The table lists the density of states near the Fermi level and outward shift of the neighbours of 19 point defects in crystals that contain zirconium. All values were calculated with r2SCAN in the unnamed plane-wave code.

| crystal | crystal structure | defect | DOS within 0.4 eV of the Fermi level (states/eV per atom) | mean outward shift of neighbours (Å) |
|---|---|---|---|---|
| ZrTi3Si8 | Amm2 | Ti vacancy (site 2 of 2), cell of 35 atoms | 0.25 | −0.09 |
| Zr2HfTiSi4 | Pm | Zr vacancy (site 1 of 2), cell of 31 atoms | 0.40 | −0.09 |
| ZrTiSi4 | F222 | Ti-on-Zr antisite, cell of 36 atoms | 0.34 | −0.06 |
| ZrBe5 | P6/mmm | Zr vacancy, cell of 53 atoms | 0.27 | −0.03 |
| ZrHfN | Pmn2_1 | Hf-on-Zr antisite, cell of 24 atoms | 0.41 | −0.03 |
| ScZrHg6 | P-6m2 | Zr-on-Hg antisite (site 1 of 2), cell of 24 atoms | 0.60 | −0.02 |
| ScZrGa2Ge2 | Amm2 | Sc-on-Ge antisite (next to 4 Ga, 2 Ge, 4 Sc and 2 Zr), cell of 36 atoms | 0.44 | 0.00 |
| Sc8ZrN6 | R-3 | Zr-on-Sc antisite (3-fold site), cell of 30 atoms | 0.37 | 0.02 |
| Zr2CN | P4/mmm | N-on-C antisite, cell of 32 atoms | 0.25 | 0.02 |
| ZrN | rock salt | N vacancy, cell of 53 atoms | 0.33 | 0.03 |
| ZrHfTi2N2 | Cmmm | Zr vacancy, cell of 23 atoms | 0.55 | 0.03 |
| Zr2Fe | I4/mcm | Fe vacancy, cell of 23 atoms | 1.03 | 0.03 |
| ZrTi4N5 | R-3m | N vacancy (site 2 of 3), cell of 39 atoms | 0.40 | 0.07 |
| ZrHf2MoPb2 | Immm | Pb-on-Hf antisite, cell of 36 atoms | 0.59 | 0.07 |
| Zr5Al2C3 | R-3m | C vacancy (site 2 of 2), cell of 29 atoms | 0.38 | 0.07 |
| ZrTa4C5 | C2/m | Ta vacancy (site 1 of 2), cell of 29 atoms | 0.24 | 0.09 |
| ZrHf3C4 | Pmmm | Hf vacancy (site 1 of 2), cell of 31 atoms | 0.24 | 0.11 |
| Zr3Ta2C5 | R-3m | C vacancy (site 2 of 3), cell of 29 atoms | 0.24 | 0.12 |
| Zr2TiTe6 | – | Te vacancy (next to 2 Ti and 1 Zr), sheet, cell of 26 atoms | 0.47 | 0.37 |

In this table, knowing the density of states near the Fermi level does not tell us much about the outward shift of the neighbours.